**Densities of states near the Fermi level for a set of crystals of space group P6_3/mmc**

For this exercise I calculated the densities of states near the Fermi level of 9 crystals of space group P6_3/mmc with r2SCAN, running GPAW, and collected the results in the table below. Before these calculations, I relaxed the crystal structures with a different method, PBE. I did not calculate the mean atomic mass. It comes directly from the chemical formula.

```
crystal  mean atomic mass (u)  DOS within 0.2 eV of the Fermi level (states/eV per atom)
MoN                      55.0                                                      0.374
GaCu3                    65.1                                                      0.283
Pd2Si                    80.3                                                      0.419
LiCuPb                   92.6                                                      0.271
Pt2Si3                   94.9                                                      0.265
Ta2GaC                  110.9                                                      0.367
Sn                      118.7                                                      0.029
Hf2S                    129.7                                                      0.363
Pt2Si                   139.4                                                      0.377
```

- The density of states near the Fermi level and mean atomic mass columns show no clear relation to each other.
- The highest density of states near the Fermi level in the table belongs to Pd2Si (0.419 states/eV per atom), the lowest to Sn (0.029 states/eV per atom).
- A similar density of states near the Fermi level does not guarantee a similar mean atomic mass. For MoN I get 0.374 states/eV per atom and 55.0 u, for Pt2Si 0.377 states/eV per atom and 139.4 u.